Net spin moment per atom and density of states near the Fermi level of films that contain cobalt: calculated values

For 11 films that contain cobalt, the net spin moment per atom and density of states near the Fermi level were calculated with PBEsol using the unnamed code, and the values are given below.

| crystal | crystal structure | film | net moment per atom (μB) | DOS within 0.2 eV of the Fermi level (states/eV per atom) |
|---|---|---|---|---|
| FeCoB2(100) | I-4m2 | 7.3 Å | 0.37 | 0.7 |
| CoCu3(11-20) | R-3m | 6.2 Å | 0.42 | 0.7 |
| CoRh(10-11) | R-3m | 6.7 Å | 0.96 | 1.5 |
| MnAlCo2(110) | – | 10 Å, Al at the surface | 1.05 | 0.9 |
| Co3Ni2Ru(11-20) | P3m1 | 5.1 Å | 1.13 | 1.5 |
| Co3Ni2Pt(001) | – | 10 Å, Co at the surface | 1.20 | 1.3 |
| FeCo2Ni2(100) | C2/m | 10.6 Å | 1.48 | 1.2 |
| MnCoNiPt(110) | – | 8 Å, Mn at the surface | 1.58 | 1.1 |
| Fe2Co4Ni(100) | – | 10 Å, Co at the surface | 1.79 | 1.1 |
| FeCo3(11-20) | P-6m2 | 7.4 Å | 1.90 | 0.9 |
| Fe2Co(010) | Fmmm | 9.9 Å | 2.31 | 0.8 |

The 5 crystals that contain nickel have a mean density of states near the Fermi level of 1.2 states/eV per atom. For the others, the mean is 0.9 states/eV per atom. The density of states near the Fermi level does not follow the net spin moment per atom in any clear way here.